Calculations with WC in SIESTA yield the net spin moments per atom of the 16 crystals of space group P4/mmm in the table. The geometries come from an earlier relaxation with PBE. The mean atomic mass is not a result of the calculations but follows from the formula.

```
crystal    net moment per atom (μB)  mean atomic mass (u)
CrGa2Fe                         0.0                 61.82
TaCo2Cu                         0.0                 90.59
AlNi6Si                         0.1                 50.90
ScTaCo2                         0.4                 85.94
LaFeSO2                         0.7                 51.76
Fe2Ni5Cu3                       0.8                 59.58
Mn6AlGaC2                       0.9                 45.04
Mn6GaPbC2                       0.9                 63.06
FeAgPt2                         1.0                138.47
Mn2FePt9                        1.1                160.12
Mn2FePd9                        1.1                 93.63
MnCoNi6                         1.1                 58.25
FeNiPt2                         1.2                126.17
Mn6GaCdC2                       1.2                 53.58
Mn2FeCo9                        1.6                 58.01
Mn3Fe2Ni5                       2.0                 57.00
```

Across these crystals, the mean atomic mass gives no clear indication of the net spin moment per atom. The 8 crystals that contain manganese have a mean net spin moment per atom of 1.2 μB, the others one of 0.5 μB.